The table lists the ionisation energy and electron affinity of 10 films that contain germanium, calculated with optB88-vdW in CP2K 2026.2. The calculations were performed on structures relaxed beforehand with PBE.

```
crystal            crystal structure                              film  ionisation energy (eV)  electron affinity (eV)
GeSn(110)                zinc blende                   6.6 Å, H-capped                    4.88                    4.02
In2Ge2O7(110)                   C2/m                            10.6 Å                    7.73                    6.28
Ge2SnTeSe2(11-20)               P3m1                             4.2 Å                    5.11                    4.08
ZnGeN2(100)                   Pna2_1                             8.3 Å                    5.81                    4.72
Si2GeC(11-20)                   P3m1                             3.5 Å                    4.70                    4.68
SiGeO4(001)                     P2_1                            21.4 Å                    8.28                    5.73
TiGe2O6(001)                      C2                            11.7 Å                    8.68                    5.16
SiGe3(11-20)                    P3m1                   8.0 Å, H-capped                    4.97                    3.53
Ge4SnC(11-20)                   P3m1                             7.8 Å                    4.56                    4.39
Ge4F(0001)                         –  13 Å, H-capped, F at the surface                    7.29                    7.24
```

A higher ionisation energy is, for most entries, accompanied by a larger electron affinity. The trend does not hold for TiGe2O6(001) and Ge4F(0001). Although the ionisation energy of TiGe2O6(001), 8.68 eV, is higher than that of Ge4F(0001), 7.29 eV, the electron affinity of TiGe2O6(001) (5.16 eV) is smaller than that of Ge4F(0001) (7.24 eV). The comparison of SiGe3(11-20) with Ge4SnC(11-20) also departs from the trend. Although the ionisation energy of SiGe3(11-20) is higher (4.97 eV compared with 4.56 eV), its electron affinity of 3.53 eV is smaller than the 4.39 eV found for Ge4SnC(11-20). The electron affinity ranges from 3.53 eV for SiGe3(11-20) to 7.24 eV for Ge4F(0001).